Calculated Debye temperature, volume per atom and formation energy of crystals of space group Imm2

This entry covers 8 crystals of space group Imm2. Their Debye temperature, volume per atom and formation energy were calculated with PET-OMat-S, using UPET. The mean atomic mass needs no calculation. The formula fixes it.

```
crystal       elastic Debye temperature (K)  volume per atom (Å³)  formation energy (eV/atom)  mean atomic mass (u)
Al2NiCu                                 510                  13.0                     −0.3220                 44.05
Li3Co4Ni2Ge3                            487                  11.1                     −0.2792                 49.32
V2CrRh5                                 436                  13.6                     −0.2969                 83.55
AlGa4AsP4                               411                  21.4                     −0.4336                 50.47
AlCo2Cu2                                406                  11.8                     −0.0868                 54.39
LaPrAl2Si2                              390                  22.5                     −0.6605                 64.99
Al2GaSb2As                              290                  27.9                     −0.2164                 73.69
GaIn2Sb2As                              215                  31.9                     −0.1416                102.97
```

Al2NiCu has the highest Debye temperature in the table, at 510 K. GaIn2Sb2As has the lowest, at 215 K. Crystals with a higher Debye temperature mostly have a smaller volume per atom. The tendency has exceptions. V2CrRh5 has a higher Debye temperature than AlCo2Cu2, at 436 K against 406 K. Yet its volume per atom is larger, at 13.6 Å³ against 11.8 Å³. AlGa4AsP4 and AlCo2Cu2 are close in Debye temperature: 411 K and 406 K. In volume per atom they are far apart: 21.4 Å³ and 11.8 Å³. Averaged over the 3 crystals that contain gallium, the Debye temperature is 305 K. Averaged over all others, it is 446 K.